The outward shift of the neighbours and maximum gap near the Fermi level shown for the following 10 copper vacancies were obtained by calculation, with r2SCAN as the method and VASP as the code.

```
crystal,crystal structure,defect,mean outward shift of neighbours (Å),max. gap near the Fermi level (eV)
Cu2O,Pn-3m,"Cu vacancy, cell of 23 atoms",-0.113,0.835
Cu7AgO4,R-3m,"Cu vacancy (site 3 of 3), cell of 23 atoms",-0.112,0.783
CdCu2SnTe4,I-42m,"Cu vacancy, cell of 31 atoms",-0.086,0.310
Cu2ZnSnS4,I-42m,"Cu vacancy, cell of 31 atoms",-0.043,0.655
NaCuSe,P4/nmm,"Cu vacancy, cell of 23 atoms",-0.011,0.870
Cu4I3Cl,P-43m,"Cu vacancy, cell of 31 atoms",-0.006,1.602
Cu3TeS3Cl,R3m,"Cu vacancy, cell of 31 atoms",0.015,1.105
AlCuCl4,P-42c,"Cu vacancy, cell of 23 atoms",0.043,3.987
GaCuO2,P6_3/mmc,"Cu vacancy, cell of 31 atoms",0.047,1.679
GaInCu2O4,P-3m1,"Cu vacancy, cell of 31 atoms",0.063,1.232
```

Of all entries, the Cu vacancy in CdCu2SnTe4 shows the smallest maximum gap near the Fermi level, 0.310 eV, while the Cu vacancy in AlCuCl4 shows the largest, 3.987 eV. As a rule, the maximum gap near the Fermi level is larger where the outward shift of the neighbours is larger, though the trend is not strict. Compare the Cu vacancy in CdCu2SnTe4 with the Cu vacancy in Cu2O: the outward shift of the neighbours is −0.086 Å for the Cu vacancy in CdCu2SnTe4 and −0.113 Å for the Cu vacancy in Cu2O, so the Cu vacancy in CdCu2SnTe4 has the larger outward shift of the neighbours. Its maximum gap near the Fermi level, however, is smaller, 0.310 eV against 0.835 eV. Taking only the 3 crystals that contain chlorine, the maximum gap near the Fermi level averages 2.231 eV. The remaining crystals average 0.909 eV.